**Computed values of density of states near the Fermi level, mean nearest-neighbour distance and work function for films with (010) faces that contain germanium**

In the table I have put together the density of states near the Fermi level, mean nearest-neighbour distance and work function of 7 films with (010) faces that contain germanium. I calculated every value myself in the unnamed code at the PBE level.

```
crystal             crystal structure                     film  DOS within 0.2 eV of the Fermi level (states/eV per atom)  mean nearest-neighbour distance (Å)  work function (eV)
Si6Ge2SnC3(010)                    Cm                    5.4 Å                                                      0.435                                2.016               5.141
Ni2SiGe(010)                   Pmc2_1                    5.7 Å                                                      0.660                                2.282               4.394
TiNiGe2(010)                   Pmn2_1                   11.8 Å                                                      0.582                                2.488               3.989
SiGe2Pb(010)                       Cm                    6.3 Å                                                      0.345                                2.544               4.172
Hf2W10Si15Ge3(010)                  –  12 Å, Hf at the surface                                                      0.680                                2.569               4.112
TiNbGe4(010)                     Amm2                    9.3 Å                                                      0.555                                2.615               4.364
Na2Au2GePb(010)                    Cm                    6.9 Å                                                      0.410                                2.778               3.740
```

The mean nearest-neighbour distance and the work function mostly move in opposite directions: when the mean nearest-neighbour distance is larger, the work function is usually smaller. An example that breaks the pattern is TiNbGe4(010) compared with TiNiGe2(010). Its mean nearest-neighbour distance (2.615 Å) is larger than that of TiNiGe2(010) (2.488 Å), and still its work function (4.364 eV) is larger than the 3.989 eV of TiNiGe2(010). At the top of the range for mean nearest-neighbour distance is Na2Au2GePb(010) with 2.778 Å, and at the bottom is Si6Ge2SnC3(010) with 2.016 Å.